The values in this table are mean nearest-neighbour distance, formation energy and density for 15 crystals that contain silver, calculated in VASP at the r2SCAN level. Keep in mind that the average atomic mass is simply worked out from the formula and involves no calculation of the crystal.

```
crystal          structure  mean nearest-neighbour distance (Å)  formation energy (eV/atom)  mean atomic mass (u)  density (g/cm³)
AgW3                  Immm                               2.6880                        0.61                   165            16.86
Nb3AlAgMo3            Pmm2                               2.5585                        0.04                    88             8.82
Ag10SbPS8               Cm                               2.4219                       -0.17                    74             5.95
ZrNbAg2               Amm2                               2.7348                        0.17                   100             8.94
In4CuAg3              Pmm2                               2.8167                        0.05                   106             8.62
MgAg             CsCl type                               2.8575                       -0.22                    66             6.11
Ag2HgSiTe2SeO           Cm                               2.2400                       -0.44                    99             6.12
Ag5Cl4F             I4/mmm                               2.5365                       -0.69                    70             5.45
InAgAuBSe4             I-4                               2.2886                       -0.25                    93             6.66
Al3Ag                P-6m2                               2.8148                        0.00                    47             4.81
Ag2S            P2_12_12_1                               2.5724                       -0.11                    83             7.51
Ni2Cu3AgSn2           Pmm2                               2.6341                        0.05                    82             9.49
AgCl           zinc blende                               2.5903                       -0.57                    72             4.45
TiTaCu2Ag             I4mm                               2.6917                        0.12                    93            10.29
AgMo3           Cu3Au type                               2.8139                        0.45                    99            10.43
```

At the top end of the formation energy column sits AgW3 with 0.61 eV/atom. At the bottom end sits Ag5Cl4F with -0.69 eV/atom. In most cases, a crystal whose formation energy is higher also has a density that is higher. An example that does not fit is Al3Ag against Ag2HgSiTe2SeO: 0.00 eV/atom against -0.44 eV/atom in formation energy, but 4.81 g/cm³ against 6.12 g/cm³ in density, so the density of Al3Ag is lower. Likewise, Ag10SbPS8 has a higher formation energy than InAgAuBSe4 (-0.17 eV/atom and -0.25 eV/atom), while the density of Ag10SbPS8, 5.95 g/cm³, is lower than the 6.66 g/cm³ found for InAgAuBSe4.